For 7 films with (110) faces, the surface energy, work function and mean nearest-neighbour distance were obtained from PBEsol calculations carried out with GPAW 26.7.0, and the results are collected in the following table.

```
crystal	crystal structure	film	surface energy (J/m²)	work function (eV)	mean nearest-neighbour distance (Å)
In(110)	bcc	13.2 Å	0.46	3.91	3.1753
TaW(110)	Cmme	9.2 Å	3.43	4.11	2.6442
LiMgSn(110)	half-Heusler	6.7 Å	0.61	3.48	2.7237
ZrRu(110)	CsCl type	11.4 Å	2.33	4.24	2.7342
BeCoNiGe(110)	F-43m	5.8 Å	1.65	5.02	2.2980
MnRh(110)	CsCl type	8.5 Å	2.25	4.69	2.5351
MnNi(110)	CsCl type	16.3 Å	2.04	4.72	2.4586
```

As a rule, those crystals whose mean nearest-neighbour distance is larger have a work function that is smaller. An exception is In(110) compared with LiMgSn(110). Its mean nearest-neighbour distance is larger: 3.1753 Å versus 2.7237 Å. Its work function is larger: 3.91 eV versus 3.48 eV. At the upper end of the range of work functions stands BeCoNiGe(110) with 5.02 eV, and at the lower end LiMgSn(110) with 3.48 eV. For LiMgSn(110) the mean nearest-neighbour distance is 2.7237 Å and for ZrRu(110) it is 2.7342 Å, nearly the same value, but the work function is 3.48 eV for the former and 4.24 eV for the latter.